## Minimum direct gaps for crystals of four elements

Calculations with LDA in SIESTA provided the minimum direct gaps for the 12 crystals of four elements in the following table. With rev-vdW-DF2, the crystal structures had been relaxed prior to the calculations reported here. The column of mean atomic mass derives from the chemical formula rather than from the calculations.

```
crystal	structure	mean atomic mass (u)	minimum direct gap (eV)
ScGe2SbTe5	P3m1	105.55	0.398
HfZnGe2O5	P3m1	52.12	0.411
ScGe2SbSe5	P3m1	78.54	0.700
AlGe2SbS5	P3m1	50.48	0.714
ScGe2SbS5	P3m1	52.48	0.829
MgHfGe2O5	P3m1	47.56	0.979
Mg2ZnSnO5	P3m1	34.74	0.984
W2Mo2TeSe7	Pm	103.33	1.276
TaAlPb2O6	P4/mmm	71.83	1.337
HgAsI2N	Amm2	108.66	1.460
TaPb2BiO6	Pmm2	90.03	1.556
ZnGeSn2O4	Cm	54.93	1.708
```

At 1.708 eV, the minimum direct gap of ZnGeSn2O4 is the largest in the table, while ScGe2SbTe5 has the smallest, 0.398 eV. No clear connection between mean atomic mass and minimum direct gap appears in these data. Down one group of the periodic table, with all else unchanged, the minimum direct gap decreases at every step: ScGe2SbS5 0.829 eV, ScGe2SbSe5 0.700 eV, ScGe2SbTe5 0.398 eV. Taking only the 4 crystals that contain antimony, the mean minimum direct gap comes to 0.660 eV. The remaining crystals give 1.214 eV.